These 10 crystals of four elements are listed with their net spin moment per atom, volume per atom and formation energy, which we calculated with PBE+U in VASP.

| crystal | structure | net moment per atom (μB) | volume per atom (Å³) | formation energy (eV/atom) |
|---|---|---|---|---|
| Na3GdIn6Au2 | P6_3/mmc | 0.643 | 26.18 | -0.267 |
| Sr3Eu2Rh14B10 | Fmmm | 0.483 | 13.94 | -0.561 |
| GaFeBiO4 | Imma | 0.000 | 13.40 | -1.704 |
| Ba3SrNi2O6 | Cc | 0.000 | 17.09 | -2.337 |
| Ba6Mn5IrO18 | P3m1 | 0.652 | 13.53 | -2.402 |
| LiMnAgF4 | P4_122 | 0.714 | 13.70 | -2.486 |
| K3MgCo2F9 | P4/mmm | 0.000 | 13.74 | -2.950 |
| SrV2Si2O8 | P-3 | 0.308 | 15.35 | -2.985 |
| LiLaNi2F8 | I422 | 0.333 | 12.97 | -3.078 |
| KHfNiF7 | Cmcm | 0.200 | 14.50 | -3.438 |

There is no clear pattern between net spin moment per atom and formation energy across these crystals.